Titanium-doped crystals that contain vanadium: calculated substitution energy, change in volume per atom and distance to the site's neighbours

For 8 titanium-doped crystals that contain vanadium, we calculated the substitution energy, change in volume per atom and distance to the site's neighbours with PET-OMat-S, using UPET, and the results are collected in the table below.

\begin{tabular}{lrrrrr}
\hline
crystal & crystal structure & defect & substitution energy (eV) & change in volume (\%) & mean distance to neighbours (Å) \\
\hline
VPt3 & Cu3Au type & Ti-doped, cell of 32 atoms & -1.561 & 0.37 & 2.7770 \\
VMo3N4 & P-3m1 & Ti-doped, cell of 32 atoms & -0.928 & 0.61 & 2.1473 \\
ScVSi2S2 & P4mm & Ti-doped, cell of 24 atoms & -1.339 & 1.20 & 2.6312 \\
ZrV2 & I4\_1/amd & Ti-doped, −1.2\% biaxial strain in the (001) plane, cell of 24 atoms & 0.148 & -1.04 & 3.0281 \\
V7Co & Im-3m & Ti-doped, cell of 32 atoms & 0.428 & 0.70 & 2.6084 \\
TaV2 & cubic Laves & Ti-doped, cell of 24 atoms & 0.502 & 0.79 & 2.5833 \\
Hf5VC2N4 & Cm & Ti-doped, cell of 36 atoms & 0.234 & -0.63 & 2.2315 \\
VC & rock salt & Ti-doped, cell of 32 atoms & -0.775 & 0.79 & 2.1087 \\
\hline
\end{tabular}

Across these crystals, knowing the substitution energy says little about the distance to the site's neighbours.

Energies of the neutral defects are given relative to the pure elements, with which atoms are exchanged.